Calculated mean nearest-neighbour distance, longitudinal speed of sound and shear modulus of crystals that contain caesium

Below are calculated values of mean nearest-neighbour distance, longitudinal speed of sound and shear modulus for 16 crystals that contain caesium. All calculations used MACE-MPA-0 in MACE.

```
crystal                    mean nearest-neighbour distance (Å)  longitudinal speed of sound (km/s)  shear modulus (GPa)
CsKNb2O6 (P4/mmm)                                         2.23                                7.37               100.64
Cs2NbSbO6 (Fm-3m)                                         2.25                                6.28                94.08
CsSbO3 (cubic perovskite)                                 2.27                                5.25                71.45
CsLaTa2O6 (Fm-3m)                                         2.22                                5.48                63.82
CsNb2BiO7 (P4/mmm)                                        2.14                                4.55                34.97
CsMnF3 (cubic perovskite)                                 2.39                                4.47                30.85
CsRbNa4B2O6 (Pmm2)                                        1.90                                4.50                19.81
CsAlS2 (Fd-3m)                                            2.73                                4.33                10.05
Cs2Na2SiO4 (P-1)                                          2.09                                3.37                 9.31
CsKTl2O2 (P-1)                                            2.51                                2.20                 9.22
Cs4CaPb3Br12 (Im-3m)                                      3.21                                2.72                 8.43
Cs2Pd2PtSe4 (Fmmm)                                        2.77                                2.19                 7.21
CsCaI3 (Cmcm)                                             3.32                                2.35                 6.56
CsNa2Sb (Heusler)                                         3.50                                2.47                 5.12
CsIBr2 (R-3m)                                             3.00                                1.99                 3.77
CsHg2 (cubic Laves)                                       3.65                                1.21                 2.84
```

The shear modulus and the mean nearest-neighbour distance tend to move in opposite directions. Where the shear modulus is higher, the mean nearest-neighbour distance is mostly smaller. The tendency does not hold for Cs2NbSbO6 and CsRbNa4B2O6. Although Cs2NbSbO6 has the higher shear modulus, 94.08 GPa against 19.81 GPa, its mean nearest-neighbour distance of 2.25 Å is larger than the 1.90 Å of CsRbNa4B2O6. Likewise, CsSbO3 and Cs2Na2SiO4 do not follow the tendency: although the shear modulus of CsSbO3 (71.45 GPa) is higher than that of Cs2Na2SiO4 (9.31 GPa), the mean nearest-neighbour distance of CsSbO3 (2.27 Å) is larger than that of Cs2Na2SiO4 (2.09 Å).